For 17 crystals that contain oxygen, the minimum direct gap and mean nearest-neighbour distance were calculated with SCAN using VASP, and the results are collected in the following table. Derived from the formula alone, the mean atomic mass is not a calculated result.

| crystal | minimum direct gap (eV) | mean atomic mass (u) | mean nearest-neighbour distance (Å) |
|---|---|---|---|
| ScAlO3 (I4/mcm) | 3.21 | 24.0 | 1.91 |
| B2O3 (Cmc2_1) | 9.60 | 13.9 | 1.42 |
| Ba3In2O6 (I4/mmm) | 1.88 | 67.1 | 2.25 |
| CsO (P6_3/mmc) | 2.59 | 74.5 | 2.31 |
| Al2O3 (R-3c) | 7.19 | 20.4 | 1.85 |
| LaLuO3 (R-3c) | 4.48 | 72.4 | 2.22 |
| HfSnO4 (Cc) | 4.40 | 60.2 | 1.92 |
| SiO2 (P4_2/mnm) | 6.48 | 20.0 | 1.76 |
| TiPbO4 (Cmmm) | 1.17 | 53.2 | 2.00 |
| BaO2 (Pnma) | 4.17 | 56.4 | 1.82 |
| ZrSiO4 (Pmn2_1) | 3.07 | 30.6 | 1.86 |
| K2ZnO2 (Immm) | 0.78 | 35.1 | 2.26 |
| SiPbO4 (Cmmm) | 0.54 | 49.9 | 1.85 |
| Cs2O (Pnnm) | 1.56 | 93.9 | 2.83 |
| BaO2 (I4/mmm) | 2.78 | 56.4 | 1.89 |
| CaTaNO2 (P4mm) | 2.73 | 53.4 | 2.01 |
| MgTiAl2O6 (P4/mmm) | 1.07 | 22.2 | 1.93 |

On the whole, a higher mean atomic mass goes with a larger mean nearest-neighbour distance in this table. Compared with MgTiAl2O6, BaO2 (Pnma) has the higher mean atomic mass (56.4 u against 22.2 u). Even so, its mean nearest-neighbour distance is smaller: 1.82 Å against 1.93 Å. Another counterexample is provided by HfSnO4 and K2ZnO2. With 60.2 u, HfSnO4 has a higher mean atomic mass than K2ZnO2, which has 35.1 u, but the mean nearest-neighbour distance of HfSnO4, 1.92 Å, is smaller than that of K2ZnO2, 2.26 Å. Among these crystals, the largest mean nearest-neighbour distance belongs to Cs2O (2.83 Å) and the smallest mean nearest-neighbour distance to B2O3 (1.42 Å).